**Worked example: band gaps of crystals of space group P2_1/c that contain selenium**

Consider the following 9 crystals of space group P2_1/c that contain selenium. Their band gaps were calculated using Quantum ESPRESSO 7.5 at the PBE level, and the results are given in the table. The mean atomic mass listed here is fixed by the formula and is not part of the computed data.

| crystal | band gap (eV) | mean atomic mass (u) |
|---|---|---|
| TiSe2O6 | 2.513 | 33.53 |
| TeSeO6 | 0.812 | 37.82 |
| K3GaSe3 | 2.052 | 60.56 |
| CsBSe3 | 1.636 | 76.13 |
| SnPSe3 | 1.286 | 77.32 |
| BaPSe3 | 2.104 | 81.04 |
| CoAuSe4 | 0.000 | 95.30 |
| TaRuSe4 | 0.000 | 99.65 |
| LaAgTeSe | 0.674 | 113.34 |

The band gap and the mean atomic mass broadly move in opposite directions: the crystals with a larger band gap are, for the most part, those with a lower mean atomic mass. This does not hold for every pair. Although the band gap of BaPSe3 (2.104 eV) is larger than that of TeSeO6 (0.812 eV), the mean atomic mass of BaPSe3 is higher: 81.04 u against 37.82 u.